Calculations with PBE in GPAW 26.7.0 provide the maximum gap near the Fermi level, change in volume per atom and distance to the site's neighbours of 13 point defects in crystals that contain silicon, which are set out in the table below.

```
crystal     crystal structure                                                                defect  max. gap near the Fermi level (eV)  change in volume (%)  mean distance to neighbours (Å)
Ti2Pt2SiGe                R3m  Zr-doped, −0.8% biaxial strain in the (0001) plane, cell of 24 atoms                                 0.8                  0.86                             2.85
Si5Ge3                     Cm                                            Bi-doped, cell of 32 atoms                                 0.4                  1.87                             2.69
Si2Ge                    P3m1                                            In-doped, cell of 24 atoms                                 0.2                  1.94                             2.55
Si2GeC                  I-42d                                            Sb-doped, cell of 32 atoms                                 0.2                  1.13                             2.54
SiGe                     Pmm2                                            As-doped, cell of 32 atoms                                 0.4                  0.07                             2.47
Si4Ge3                     Cm                                                               12.5% P                                 0.3                 -0.47                             2.40
VCoSi            half-Heusler                                                              12.5% Ti                                 0.5                  0.99                             2.40
Si                    diamond                                             P-doped, cell of 54 atoms                                 0.5                 -0.47                             2.37
Si7Ge                   P-43m                                             B-doped, cell of 64 atoms                                 0.4                 -1.67                             2.08
SiC                     I-4m2                        25% B, +0.5% biaxial strain in the (001) plane                                 0.9                  4.40                             1.98
Ti2Si3C5                 P3m1                                             V-doped, cell of 30 atoms                                 1.1                 -0.89                             1.93
SiO2                 I4_1/amd                                                                  5% N                                 4.1                  0.60                             1.83
SiGeO4                     C2                                                               6.25% N                                 1.8                 -0.19                             1.72
```

In most cases, a crystal whose maximum gap near the Fermi level is larger than that of another has the smaller distance to the site's neighbours of the two, though some pairs depart from this pattern. An exception can be seen in Zr-doped Ti2Pt2SiGe compared with Si4Ge3 with 12.5% P, since Zr-doped Ti2Pt2SiGe has a larger maximum gap near the Fermi level (0.8 eV as opposed to 0.3 eV) but a larger distance to the site's neighbours (2.85 Å as opposed to 2.40 Å).